## Maximum gap near the Fermi level, defect formation energy and maximum atomic spin moment of point defects in crystals that contain aluminium from calculation

The maximum gap near the Fermi level, defect formation energy and maximum atomic spin moment in this table belong to 14 point defects in crystals that contain aluminium and result from calculations with PBEsol in VASP.

```
crystal     crystal structure                                                                 defect  max. gap near the Fermi level (eV)  defect formation energy (eV)  max. spin moment of an atom (μB)
NaAlSi2O6                C2/c                                           Al vacancy, cell of 39 atoms                                5.07                        13.478                               0.4
Al3GaO6                    R3                                           Ga vacancy, cell of 39 atoms                                4.55                         9.070                               0.4
Al4SiO8                  C2/m                             Al vacancy (4-fold site), cell of 25 atoms                                4.51                        12.078                               0.5
AlGaO3                    R3c                                           Ga vacancy, cell of 39 atoms                                3.69                         9.090                               0.4
Al3InO6                    R3                             Al vacancy (site 1 of 3), cell of 39 atoms                                3.31                        11.864                               0.3
ScZnAlO4                  R3m                                           Al vacancy, cell of 27 atoms                                3.27                        11.431                               0.3
AlCl3                       –                                    Cl vacancy, sheet, cell of 31 atoms                                2.94                         1.826                               0.1
GaAl3N4                 P-43m                                            N vacancy, cell of 31 atoms                                2.47                         5.342                               0.2
GaAlN2                     Cm  Ga vacancy, −1% biaxial strain in the (11-20) plane, cell of 31 atoms                                2.41                         7.658                               0.4
ScAl3Ga2N6                 Cm                             Al vacancy (site 1 of 3), cell of 35 atoms                                2.29                         9.523                               0.5
ZnAlInO4                 Imma                                           Zn vacancy, cell of 27 atoms                                1.87                         6.068                               0.4
Al2Ga3N5                   Cm                             Ga vacancy (site 1 of 3), cell of 29 atoms                                1.83                         7.592                               0.4
AlGa2N3                    Cm                             Ga vacancy (site 4 of 4), cell of 23 atoms                                1.56                         7.542                               0.5
AlInTeC                   R3m                                           Al vacancy, cell of 27 atoms                                0.26                         3.040                               0.4
```

The defect formation energy is highest for the Al vacancy in NaAlSi2O6, at 13.478 eV, and lowest for the Cl vacancy in AlCl3, at 1.826 eV. In general, a larger maximum gap near the Fermi level goes with a higher defect formation energy in this table. The Cl vacancy in AlCl3 and the Ga vacancy in Al2Ga3N5 go against the tendency. The maximum gap near the Fermi level of the Cl vacancy in AlCl3 is larger (2.94 eV, compared with 1.83 eV), and still its defect formation energy is lower: 1.826 eV compared with 7.592 eV. Compare the Ga vacancy in Al3GaO6 and the Al vacancy in Al3InO6 as well. Of the two, the Ga vacancy in Al3GaO6 shows the larger maximum gap near the Fermi level, 4.55 eV against 3.31 eV, and still its defect formation energy of 9.070 eV is lower than the 11.864 eV of the Al vacancy in Al3InO6. If you average the defect formation energy over the 7 crystals that contain oxygen, you get 10.440 eV. For the remaining crystals you get 6.075 eV. Each defect carries no charge. Atoms that enter or leave the crystal come from or go to the pure elements.